**Calculated band gap, electron affinity and ionisation energy for films that contain indium**

All 9 films that contain indium in the table were calculated in SIESTA 5.4.2 with PW91, and the band gap, electron affinity and ionisation energy given are the resulting values. The geometries used here come from an earlier relaxation with PBEsol.

| crystal | crystal structure | film | band gap (eV) | electron affinity (eV) | ionisation energy (eV) |
|---|---|---|---|---|---|
| ScZnInO4(11-20) | R3m | 3.4 Å | 2.5 | 3.40 | 5.92 |
| In2SbP(11-20) | P3m1 | 4.4 Å | 1.6 | 3.51 | 5.15 |
| AlIn2P3(100) | I-4m2 | 8.1 Å | 1.3 | 3.95 | 5.22 |
| GaInN2(010) | Pmc2_1 | 5.8 Å | 1.0 | 4.07 | 5.11 |
| YSc2InN4(100) | I-4m2 | 9.3 Å | 1.0 | 2.48 | 3.50 |
| In3SbAs2(100) | I-4m2 | 8.9 Å | 0.8 | 3.86 | 4.64 |
| InAs(110) | zinc blende | 6.5 Å | 0.5 | 4.42 | 4.88 |
| AlIn2N3(100) | Cmc2_1 | 5.1 Å | 0.4 | 4.24 | 4.68 |
| GaIn4Sb5(100) | Imm2 | 6.8 Å | 0.2 | 4.30 | 4.50 |

On the whole, crystals with a larger band gap have a smaller electron affinity, though the trend is not strict. This does not hold for In2SbP(11-20) and YSc2InN4(100). The band gap of In2SbP(11-20) is larger (1.6 eV against 1.0 eV), but its electron affinity of 3.51 eV is larger than the 2.48 eV of YSc2InN4(100).